# Table of band gap and refractive index for crystals that contain sulfur

The band gap and refractive index in this table were calculated for 12 crystals that contain sulfur with PBE. The calculations were run in VASP.

```
crystal    structure  band gap (eV)  long-wavelength refractive index
LaCuSO        P4/nmm            1.7                              2.72
ZrAsPS6           Pm            1.2                              2.56
Na8S3O         Pm-3m            2.0                              1.88
CuSbSO           R3m            0.6                              3.21
NaYbS2          R-3m            2.4                              2.26
KNbSO2          P4mm            1.7                              2.16
Li8Ge2SO7         Pm            2.8                              1.79
KSbS2           R-3m            1.0                              2.89
CaCdSeS         Pmm2            1.7                              2.23
NbCu3Se3S        R3m            1.4                              2.65
Ag3SbS3          R3c            0.9                              2.93
ZnAl2S4       spinel            2.5                              2.53
```

Crystals with a higher refractive index mostly have a smaller band gap. For ZnAl2S4 (refractive index 2.53, band gap 2.5 eV) and KNbSO2 (refractive index 2.16, band gap 1.7 eV), the tendency fails: the higher refractive index belongs to ZnAl2S4, yet its band gap is larger. A similar refractive index does not mean a similar band gap here: ZrAsPS6 and ZnAl2S4 have refractive indices of 2.56 and 2.53, but band gaps of 1.2 eV and 2.5 eV. Measured band gaps are usually larger than those obtained with PBE.